**Crystals that contain aluminium: volume per atom, Debye temperature, longitudinal speed of sound and bulk modulus**

Each of the 13 crystals that contain aluminium in the table was calculated with PBEsol in VASP, and the columns give the volume per atom, Debye temperature, longitudinal speed of sound and bulk modulus that came out.

| crystal | structure | volume per atom (Å³) | elastic Debye temperature (K) | longitudinal speed of sound (km/s) | bulk modulus (GPa) |
|---|---|---|---|---|---|
| AlInTe2 | I4/mcm | 28.91 | 195 | 3.081 | 29.10 |
| AlIn3Sb4 | P-43m | 33.18 | 209 | 3.701 | 44.42 |
| La2AlSi | Amm2 | 26.20 | 237 | 4.109 | 57.30 |
| AlGaIn2Se6 | P-6m2 | 24.34 | 217 | 4.046 | 64.77 |
| Al3Ga3Sb2As3P | P31m | 24.15 | 329 | 5.072 | 66.58 |
| AlGa2SbP2 | P3m1 | 22.89 | 352 | 5.361 | 70.90 |
| GaAl3As4 | Pm | 22.86 | 360 | 5.500 | 71.69 |
| Al6As5P | P3m1 | 22.49 | 400 | 6.070 | 74.61 |
| YSc2AlN4 | Cm | 11.28 | 742 | 8.527 | 183.95 |
| BeAlCo2 | Heusler | 9.96 | 661 | 7.474 | 199.84 |
| Al4CoPtRu2 | P4/mmm | 12.97 | 493 | 6.277 | 208.71 |
| Al2CuRu3 | P-3m1 | 12.95 | 488 | 6.412 | 227.32 |
| VAlC2 | R-3m | 9.06 | 906 | 9.953 | 259.33 |

The volume per atom spans the range from 9.06 Å³ for VAlC2 to 33.18 Å³ for AlIn3Sb4. If you compare two crystals from the table, the one with the higher longitudinal speed of sound usually has the smaller volume per atom. Compare AlIn3Sb4 with AlInTe2. Although AlIn3Sb4 has a higher longitudinal speed of sound (3.701 km/s versus 3.081 km/s), its volume per atom is larger (33.18 Å³ versus 28.91 Å³). The mean volume per atom is 28.81 Å³ among the 3 crystals that contain indium and 17.48 Å³ among the rest.